This table holds Poisson's ratio, band gap and elastic constant C44 of 8 crystals of three elements, each computed with WC using SIESTA.

| crystal | structure | Poisson's ratio | band gap (eV) | C44 (GPa) |
|---|---|---|---|---|
| In2BrCl | R-3m | 0.38 | 0.988 | 14 |
| Hg2TeSe | R3m | 0.38 | 0.000 | 12 |
| VFeSb | half-Heusler | 0.37 | 0.325 | 30 |
| ZnCd3Se4 | P-43m | 0.36 | 0.719 | 25 |
| MgSnAs2 | I-42d | 0.32 | 0.413 | 30 |
| NbFeSb | half-Heusler | 0.30 | 0.508 | 67 |
| In2HgTe4 | I-42m | 0.30 | 0.324 | 20 |
| CaMg2N2 | P-3m1 | 0.20 | 2.000 | 93 |

The elastic constant C44 is highest for CaMg2N2 and lowest for Hg2TeSe, at 93 GPa and 12 GPa. In most cases a higher Poisson's ratio comes with a lower elastic constant C44. VFeSb and In2HgTe4 run against this: VFeSb has the higher Poisson's ratio (0.37 against 0.30), yet its elastic constant C44 is higher, 30 GPa against 20 GPa.